### Crystals of space group P2/m: formation energies

We compute the formation energies of 9 crystals of space group P2/m with PBEsol, using VASP, and collect the results in the table. Unlike the other columns, the mean atomic mass depends only on the formula.

| crystal | formation energy (eV/atom) | mean atomic mass (u) |
|---|---|---|
| ZrInC2 | 0.41 | 57.52 |
| GaCd4AgO6 | −1.03 | 60.27 |
| ZrHfN2 | −1.98 | 74.43 |
| Sn3SeS2 | −0.45 | 83.20 |
| SrZrZn4Sb4 | −0.23 | 92.74 |
| Nb2VRe | −0.14 | 105.74 |
| CuAuPd | −0.06 | 122.31 |
| Pt8Si3Ge | −0.66 | 143.13 |
| TaW2Mo | −0.09 | 161.15 |

At 0.41 eV/atom, the formation energy of ZrInC2 exceeds that of every other crystal here, and at −1.98 eV/atom, the formation energy of ZrHfN2 falls below all the rest. In this table, the formation energy and the mean atomic mass show no clear relation.